Unnamed-code calculations at the r2SCAN level gave the mean nearest-neighbour distance, ionisation energy and electron affinity of 11 films with (11-20) faces shown in the table.

| crystal | crystal structure | film | mean nearest-neighbour distance (Å) | ionisation energy (eV) | electron affinity (eV) |
|---|---|---|---|---|---|
| RbSbF6(11-20) | R-3 | 7.7 Å | 2.0081 | 10.21 | 3.785 |
| GaBiTeO6(11-20) | P312 | 7.8 Å | 1.9242 | 7.31 | 4.857 |
| AlInO3(11-20) | R3c | 5.2 Å | 1.9059 | 6.62 | 4.441 |
| CdTe(11-20) | wurtzite | 11.7 Å | 2.7959 | 5.63 | 3.698 |
| In3AsP2(11-20) | P3m1 | 8.4 Å | 2.5467 | 5.35 | 3.889 |
| GaInAs2(11-20) | P3m1 | 10.4 Å | 2.5031 | 5.25 | 3.970 |
| Al2Ga2InSb5(11-20) | R3m | 4.4 Å | 2.6298 | 5.17 | 3.709 |
| NaBiS2(11-20) | R-3m | 6.1 Å | 2.7723 | 4.61 | 3.963 |
| LaYO3(11-20) | P-3m1 | 7.5 Å | 2.2405 | 4.30 | 1.026 |
| MgMoN2(11-20) | P6_3/mmc | 7.2 Å | 2.0056 | 3.65 | 3.420 |
| Mg3N2(11-20) | R-3c | 10.8 Å | 2.0501 | 2.96 | 2.101 |

There is a tendency for the electron affinity to be larger in crystals whose ionisation energy is higher. CdTe(11-20) has a higher ionisation energy than NaBiS2(11-20) (5.63 eV against 4.61 eV), but its electron affinity is smaller (3.698 eV against 3.963 eV). Of all crystals in the table, GaBiTeO6(11-20) has the largest electron affinity, at 4.857 eV. LaYO3(11-20) has the smallest, at 1.026 eV.